### Single layers: band gap, ionisation energy and electron affinity

In this experiment 15 single layers were calculated with HSE06 in VASP, and their band gap, ionisation energy and electron affinity are set out below. No relaxation was performed at this stage. The structures had already been relaxed with PBEsol.

```
crystal	band gap (eV)	ionisation energy (eV)	electron affinity (eV)
Ge2Sn2Se5O3	0.402	5.727	5.33
Zr2TeSe3	0.340	5.435	5.09
ZrHfSe2S2	1.164	6.238	5.07
Zr8Te3Se5S8	0.694	5.525	4.83
CoPS4	2.165	6.529	4.36
ZnCdF4	6.308	10.461	4.15
CrBrO	2.989	6.954	3.96
ZnTe	1.855	5.565	3.71
InCl3	5.495	9.133	3.64
SnPb3I8	2.853	6.411	3.56
ZnCdBr4	4.734	7.859	3.12
ZnCdCl4	5.720	8.738	3.02
GaN	3.578	6.088	2.51
MgI2	4.622	7.038	2.42
MgTiO3	5.101	6.236	1.14
```

The ionisation energy ranges from 5.435 eV for Zr2TeSe3 to 10.461 eV for ZnCdF4. On the whole, the band gap is larger where the ionisation energy is higher. A departure from this is found for CrBrO and MgTiO3. Although the ionisation energy of CrBrO is higher (6.954 eV versus 6.236 eV), its band gap is smaller (2.989 eV versus 5.101 eV). A further exception is CoPS4: its ionisation energy of 6.529 eV is higher than the 6.088 eV of GaN, yet its band gap of 2.165 eV is smaller than the 3.578 eV of GaN.